For 11 crystals of three elements, the table gives the minimum optical phonon frequency and Poisson's ratio as calculated with EAM in LAMMPS.

```
crystal	structure	min. optical phonon at Γ (cm⁻¹)	Poisson's ratio
CoNi2Pd	I4/mmm	156.8	0.3423
Fe2Co3Ni3	P-4m2	146.8	0.3325
CoNi2Pd	C2/m	115.0	0.3389
CoNi2Pt	P4mm	104.2	0.3517
Al2Co5Pt	R-3m	90.2	0.3687
Fe7Ni3Pt4	Pm	73.2	0.3851
FePdPt2	Pmmm	71.8	0.3800
FeCoNi	Pmm2	62.0	0.3478
Co5Ni4Pt	P3m1	35.1	0.3397
Co5Ni4Ag	P3m1	34.4	0.3362
Ti3TaW4	Cmmm	26.4	0.3087
```

Across the table, the minimum optical phonon frequency and the Poisson's ratio vary without a clear pattern between them.